Using VASP with PBE, we obtained the net spin moment per atom, work function and surface energy of 7 films with (010) faces, listed in the table below.

| crystal | crystal structure | film | net moment per atom (μB) | work function (eV) | surface energy (J/m²) |
|---|---|---|---|---|---|
| CoAs(010) | Pnma | 7.0 Å | 0.07 | 4.90 | 1.23 |
| MnRuP2(010) | Pmc2_1 | 18.3 Å | 0.14 | 4.21 | 2.30 |
| Li2VO3(010) | Cc | 12.7 Å | 0.17 | 4.76 | 0.86 |
| Ni2AgAu(010) | C2/m | 6.9 Å | 0.26 | 4.64 | 1.16 |
| CoCu3Ag(010) | Imm2 | 7.3 Å | 0.35 | 4.36 | 1.38 |
| FeSb2(010) | Pnnm | 9.8 Å | 0.49 | 4.67 | 0.89 |
| ScMnAu4(010) | C2/m | 7.2 Å | 0.70 | 4.02 | 1.32 |

The work function spans from 4.02 eV for ScMnAu4(010) to 4.90 eV for CoAs(010). As the surface energy grows, the work function tends to fall, though not in every case. An exception appears between CoAs(010) (surface energy 1.23 J/m², work function 4.90 eV) and FeSb2(010) (surface energy 0.89 J/m², work function 4.67 eV). The surface energy is higher for CoAs(010), but its work function is larger.